Table of maximum atomic spin moment and gap between filled and empty levels for oxygen vacancies

Using the unnamed code and HSE06, we calculated the maximum atomic spin moment and gap between filled and empty levels of 7 oxygen vacancies, and the table that follows lists them for each crystal. All calculations start from structures that were relaxed with r2SCAN in a previous step.

```json
[
  {"crystal": "Mg2VO3", "crystal structure": "Immm", "defect": "O vacancy (site 2 of 2), cell of 47 atoms", "max. spin moment of an atom (μB)": 2.339, "gap between filled and empty levels (eV)": 3.6},
  {"crystal": "CrPb2O5", "crystal structure": "C2/m", "defect": "O vacancy (site 3 of 4), cell of 31 atoms", "max. spin moment of an atom (μB)": 0.775, "gap between filled and empty levels (eV)": 2.1},
  {"crystal": "LiCr3O8", "crystal structure": "Pnnm", "defect": "O vacancy (site 1 of 3), cell of 47 atoms", "max. spin moment of an atom (μB)": 2.386, "gap between filled and empty levels (eV)": 1.9},
  {"crystal": "CoMoTeO6", "crystal structure": "–", "defect": "O vacancy (1-fold site), sheet, cell of 35 atoms", "max. spin moment of an atom (μB)": 2.696, "gap between filled and empty levels (eV)": 1.8},
  {"crystal": "BiFeO3", "crystal structure": "R3c", "defect": "O vacancy, cell of 39 atoms", "max. spin moment of an atom (μB)": 3.928, "gap between filled and empty levels (eV)": 1.7},
  {"crystal": "HfTi2VO8", "crystal structure": "Pm", "defect": "O vacancy (site 4 of 8), cell of 23 atoms", "max. spin moment of an atom (μB)": 1.392, "gap between filled and empty levels (eV)": 1.4},
  {"crystal": "Ba2CaMoO6", "crystal structure": "I4/m", "defect": "O vacancy (6-fold site), cell of 29 atoms", "max. spin moment of an atom (μB)": 0.501, "gap between filled and empty levels (eV)": 0.0}
]
```

As for the gap between filled and empty levels, the two ends of the range are marked by the O vacancy in Mg2VO3 with 3.6 eV and by the O vacancy in Ba2CaMoO6 with 0.0 eV. The maximum atomic spin moment and the gap between filled and empty levels do not appear to be related in any clear way for these crystals.